For 8 films with (100) faces that contain oxygen, the band gap, ionisation energy and electron affinity were computed with PBE+U in SIESTA 5.4.2, and the results appear in the table. The structures used here had first been relaxed with PBE.

```
crystal         crystal structure    film  band gap (eV)  ionisation energy (eV)  electron affinity (eV)
MgTiO3(100)                  C2/m  19.0 Å          3.606                     7.3                   3.710
HfTiO4(100)                  P2_1  14.8 Å          2.574                     7.2                   4.589
ZrTiO4(100)                Pmn2_1   7.9 Å          3.936                     7.1                   3.142
NaCuO2(100)                  C2/m   5.7 Å          0.825                     5.9                   5.059
SrTiO3(100)                I4/mcm   8.3 Å          2.748                     5.8                   3.045
Mg2Ti3O8(100)                C2/m  14.6 Å          2.951                     5.7                   2.728
Sr2HfTiO6(100)               I4/m   5.7 Å          3.788                     4.9                   1.153
MgCoO2(100)                Pmn2_1   9.8 Å          1.379                     4.5                   3.110
```

Crystals with a larger electron affinity mostly had a higher ionisation energy as well. Not every pair followed this tendency. NaCuO2(100) had the larger electron affinity (5.059 eV against 3.710 eV for MgTiO3(100)), yet its ionisation energy was lower: 5.9 eV against 7.3 eV.